The table lists the maximum atomic spin moment and gap between filled and empty levels of 9 bismuth-doped crystals, calculated with HSE06 in VASP. The geometries were taken from earlier relaxations with PBEsol.

```
crystal	crystal structure	defect	max. spin moment of an atom (μB)	gap between filled and empty levels (eV)
Si5GeN8	I-4	Bi-doped, cell of 28 atoms	0.16	0.840
ZrHfGe2O8	I-4	Bi-doped, cell of 24 atoms	0.16	0.939
GaTe	–	Bi-doped, sheet, cell of 36 atoms	0.18	0.354
ZrO2	Ccce	Bi-doped, +2% biaxial strain in the (110) plane, cell of 24 atoms	0.20	1.069
CdTe	wurtzite	Bi-doped, cell of 36 atoms	0.23	0.158
ZnTe	wurtzite	Bi-doped, cell of 36 atoms	0.28	0.034
AgCSN	C2/c	Bi-doped, cell of 32 atoms	0.32	0.929
MgZn2Te3	Imm2	Bi-doped, cell of 30 atoms	0.35	1.221
MnO	R-3m	Bi-doped, −3.6% biaxial strain in the (0001) plane, cell of 28 atoms	4.52	0.000
```

The gap between filled and empty levels is largest for Bi-doped MgZn2Te3 (1.221 eV) and smallest for Bi-doped MnO (0.000 eV). Comparing the maximum atomic spin moment with the gap between filled and empty levels for these crystals gives no clear relation.